# Change in volume per atom and density of states near the Fermi level of point defects in crystals that contain aluminium

Calculations with PBEsol, performed in GPAW, provide the change in volume per atom and density of states near the Fermi level of the 13 point defects in crystals that contain aluminium gathered in the following table.

| crystal | crystal structure | defect | change in volume (%) | DOS within 0.4 eV of the Fermi level (states/eV per atom) |
|---|---|---|---|---|
| CeAl2 | cubic Laves | 25% Zr | -3.79 | 1.58 |
| Al6Cu2Ru | Cmmm | 8.33% Pb | 3.55 | 0.45 |
| Ti2NbAl3 | P-3m1 | Sn-doped, cell of 36 atoms | 0.98 | 0.66 |
| AlGaBiAs | R3m | Cd-doped, cell of 28 atoms | 0.48 | 0.12 |
| HfAl | P4/mmm | 25% Nb | -2.89 | 0.64 |
| YAl3 | Cu3Au type | 25% Ca | 0.59 | 0.32 |
| TaNbAl6 | C2/m | Hg-doped, cell of 24 atoms | 1.43 | 0.22 |
| TiNbAlC | P-3m1 | Ta-doped, cell of 32 atoms | -0.05 | 0.34 |
| BaAlSi | P-6m2 | 12.5% Ga | 1.07 | 0.54 |
| Al2CuRu | Cmme | Pt-doped, cell of 32 atoms | 0.86 | 0.49 |
| TiAl3CuPt | Amm2 | 25% Zn | 0.70 | 0.48 |
| Sr2Al2GaGe | Pmm2 | Pb-doped, cell of 24 atoms | 1.58 | 0.38 |
| AlWMo2 | Heusler | 25% Hg | 1.91 | 0.79 |

For these crystals, the change in volume per atom and the density of states near the Fermi level appear to vary independently of one another. The largest change in volume per atom in the table belongs to Al6Cu2Ru with 8.33% Pb (3.55 %), and the smallest to CeAl2 with 25% Zr (-3.79 %).